The table below gives the formation energy and effective electron mass of 10 crystals of space group P-42m, calculated with r2SCAN in VASP 6.6.1.

```
crystal      formation energy (eV/atom)  electron mass (mₑ)
Zr3HfO8                           −3.80               0.866
Na2CaYCuS4                        −1.41               0.523
ZrHf3Se8                          −1.23               0.500
Ga3InTl4Se8                       −0.67               0.378
Cd4Te2SeS                         −0.64               0.097
Ga4SbAsP2                         −0.37               0.087
Al4Bi2SbAs                        −0.18               0.062
AlGaIn2As4                        −0.45               0.055
Ga4Sb2AsP                         −0.30               0.040
AlGa2InSb4                        −0.22               0.038
```

Of the crystals listed, Al4Bi2SbAs has the highest formation energy (−0.18 eV/atom) and Zr3HfO8 the lowest formation energy (−3.80 eV/atom). Where the formation energy is higher, the effective electron mass is generally smaller. One departure from the tendency involves Al4Bi2SbAs and Ga4Sb2AsP. Although Al4Bi2SbAs has the higher formation energy of the two, at −0.18 eV/atom against −0.30 eV/atom, its effective electron mass of 0.062 mₑ is larger than the 0.040 mₑ of Ga4Sb2AsP. For the 4 crystals that contain antimony, the formation energy averages −0.27 eV/atom. The remaining entries average −1.37 eV/atom.